### Table of formation energies for a set of crystals that contain germanium

This table brings together the formation energies of 9 crystals that contain germanium. The numbers come from calculations with r2SCAN in GPAW. One column, the mean atomic mass, is simply worked out from the formula rather than calculated.

```
crystal,mean atomic mass (u),formation energy (eV/atom)
Ti2Pt2SiGe (Pmn2_1),98,-0.9485
Ni2Pd4Ge2Sn (Pm),90,-0.4131
Zr3Ta3NiGe2 (P-62m),113,-0.3573
Ge3TeSe2 (P2/m),84,-0.0760
Ge2TeSe (P4/mmm),88,-0.0379
GeSn (wurtzite),96,0.0434
SiGeSn4As8 (Pm),84,0.1428
Si5Ge3PbC3 (P3m1),50,0.2769
GeSn3C2 (Cm),75,0.6954
```

The highest formation energy belongs to GeSn3C2 and the lowest formation energy to Ti2Pt2SiGe, with 0.6954 eV/atom and −0.9485 eV/atom respectively. On the whole, the formation energy and the mean atomic mass run against each other: where the formation energy is higher, the mean atomic mass tends to be lower. An exception to this trend shows up with GeSn and Ge3TeSe2. Although GeSn has the higher formation energy of the two (0.0434 eV/atom against −0.0760 eV/atom), its mean atomic mass is higher, at 96 u against 84 u.